For 12 films with (100) faces, surface energy, density of states near the Fermi level and work function were calculated with r2SCAN, using the unnamed code. The results are collected below.

| crystal | crystal structure | film | surface energy (J/m²) | DOS within 0.2 eV of the Fermi level (states/eV per atom) | work function (eV) |
|---|---|---|---|---|---|
| TlCu2Se2(100) | I4/mmm | 7.6 Å | 0.39 | 0.50 | 5.17 |
| PaSb2(100) | P4/nmm | 4.3 Å | 0.89 | 1.00 | 4.94 |
| RuWN(100) | P4/nmm | 7.0 Å | 2.81 | 0.62 | 4.58 |
| Ti2NiPtSi2(100) | Pmn2_1 | 5.6 Å | 2.54 | 0.88 | 4.55 |
| TiAl3(100) | I4/mmm | 9.7 Å | 1.84 | 0.44 | 4.42 |
| Al4Cu3(100) | C2/m | 13.0 Å | 1.10 | 0.32 | 4.38 |
| YNi2Si2(100) | I4/mmm | 3.9 Å | 1.88 | 0.69 | 4.29 |
| WMoSi4(100) | Cmmm | 9.1 Å | 2.37 | 0.40 | 4.24 |
| ThPd2Si2(100) | I4/mmm | 4.2 Å | 1.68 | 0.60 | 4.23 |
| YCu2Si2(100) | I4/mmm | 5.9 Å | 1.78 | 0.51 | 4.23 |
| In(100) | I4/mmm | 16.8 Å | 0.38 | 0.38 | 3.96 |
| ZrTi2O(100) | Cmmm | 4.7 Å | 1.91 | 1.04 | 3.82 |

Across these crystals, the density of states near the Fermi level varies without a clear dependence on the work function. YNi2Si2(100) and WMoSi4(100) have nearly the same work function (4.29 eV and 4.24 eV) but clearly different densities of states near the Fermi level (0.69 states/eV per atom and 0.40 states/eV per atom).